# Films with (110) faces and their calculated band gap, electron affinity and ionisation energy

We consider 11 films with (110) faces. Their band gap, electron affinity and ionisation energy were calculated at the HSE06@PBE level with GPAW and are listed in the table. Prior to these calculations, the structures were relaxed with PBEsol.

\begin{tabular}{lrrrrr}
\hline
crystal & crystal structure & film & band gap (eV) & electron affinity (eV) & ionisation energy (eV) \\
\hline
Cs3I2Br(110) & P4/mmm & 12.5 Å & 4.590 & 1.1 & 5.7 \\
LiZnN(110) & half-Heusler & 5.2 Å & 1.644 & 3.3 & 5.0 \\
Pb2SeS(110) & P4/mmm & 6.0 Å & 1.798 & 2.8 & 4.6 \\
MgCdTe2(110) & I-42d & 6.9 Å & 2.608 & 3.3 & 5.9 \\
ZnSe(110) & zinc blende & 15.9 Å & 2.645 & 3.7 & 6.3 \\
SrF2(110) & fluorite & 10.2 Å & 7.471 & 0.8 & 8.2 \\
ZrO2(110) & I4\_1/amd & 4.2 Å & 4.717 & 1.8 & 6.5 \\
SiSn(110) & zinc blende & 10.6 Å, H-capped & 1.610 & 3.2 & 4.8 \\
MgZnO2(110) & P4/mmm & 4.2 Å & 2.922 & 3.0 & 5.9 \\
ZnSnP2(110) & I-42d & 6.0 Å & 0.677 & 4.9 & 5.6 \\
BN(110) & zinc blende & 3.8 Å & 1.927 & 5.2 & 7.2 \\
\hline
\end{tabular}

The band gap and the ionisation energy broadly rise together: a larger band gap usually goes with a higher ionisation energy. Cs3I2Br(110) runs against this trend. Its band gap is larger than that of BN(110) (4.590 eV against 1.927 eV), yet its ionisation energy is lower (5.7 eV against 7.2 eV). Among these crystals, SrF2(110) has the largest band gap, 7.471 eV, and ZnSnP2(110) the smallest, 0.677 eV.